Indium-doped crystals that contain nitrogen: calculated change in volume per atom and distance to the site's neighbours

Using r2SCAN as implemented in the unnamed code, we computed the change in volume per atom and distance to the site's neighbours of 9 indium-doped crystals that contain nitrogen. The table below summarizes these values.

```
crystal     crystal structure                      defect  change in volume (%)  mean distance to neighbours (Å)
BN                   wurtzite  In-doped, cell of 72 atoms                  3.87                             1.92
Si2N2O                 Cmc2_1  In-doped, cell of 40 atoms                  3.03                             2.04
Zn3N2                    Ia-3  In-doped, cell of 40 atoms                  2.40                             2.19
Al3GaP2N2                P3m1  In-doped, cell of 32 atoms                  1.81                             2.21
AlN                  wurtzite  In-doped, cell of 48 atoms                  1.80                             2.10
Ca2NiN2                I4/mmm  In-doped, cell of 30 atoms                  1.78                             1.99
W2MoN3                   P3m1  In-doped, cell of 48 atoms                  1.54                             2.33
Al4Ga2P3N3               P3m1  In-doped, cell of 48 atoms                  1.06                             2.42
BaHfN2                 P4/nmm  In-doped, cell of 32 atoms                  0.39                             2.27
```

The distance to the site's neighbours and the change in volume per atom largely run against each other, so a larger distance to the site's neighbours mostly comes with a smaller change in volume per atom. Compare In-doped Zn3N2 with In-doped Ca2NiN2. The distance to the site's neighbours is larger for In-doped Zn3N2 (2.19 Å against 1.99 Å), but the change in volume per atom of In-doped Zn3N2 is larger (2.40 % against 1.78 %). Among these crystals, In-doped BN has the largest change in volume per atom at 3.87 %, while In-doped BaHfN2 has the smallest at 0.39 %.